**Results for crystals that contain antimony: longitudinal speed of sound, Young's modulus and bulk modulus**

We calculated the longitudinal speed of sound, Young's modulus and bulk modulus of 10 crystals that contain antimony with PET-MAD-S 1.6, running UPET, and the values are set out in the table below. The mean atomic mass listed in the table followed from the formula alone, not from the calculations.

```
crystal                longitudinal speed of sound (km/s)  mean atomic mass (u)  Young's modulus (GPa)  bulk modulus (GPa)
CdSb2 (P2_1/m)                                        3.0                   119                  47.89                  38
GaSb (Cmcm)                                           3.2                    96                  56.10                  37
InSb (wurtzite)                                       3.6                   118                  52.92                  44
Na9Sb2P (Immm)                                        3.9                    40                  37.26                  22
In4SbAsP2 (P-42m)                                     4.2                    90                  65.89                  57
Ga4Sb2AsP (Pm)                                        4.6                    79                  93.10                  58
MgSiSbAs (I2_12_12_1)                                 4.7                    62                  67.29                  52
Al3InSb2P2 (Pmm2)                                     5.0                    63                  80.23                  60
Al3GaSbAs3 (Pm)                                       5.1                    62                  92.05                  62
TaSbO5 (Cmcm)                                         6.9                    55                 220.20                 203
```

The longitudinal speed of sound ranged from 3.0 km/s for CdSb2 to 6.9 km/s for TaSbO5. Where the bulk modulus was higher, the longitudinal speed of sound was mostly higher too. This did not hold for CdSb2 and Na9Sb2P. The bulk modulus of CdSb2 was higher (38 GPa against 22 GPa), while its longitudinal speed of sound was lower (3.0 km/s against 3.9 km/s). These calculations said nothing about whether all the crystals could actually be made, and several existed only on paper.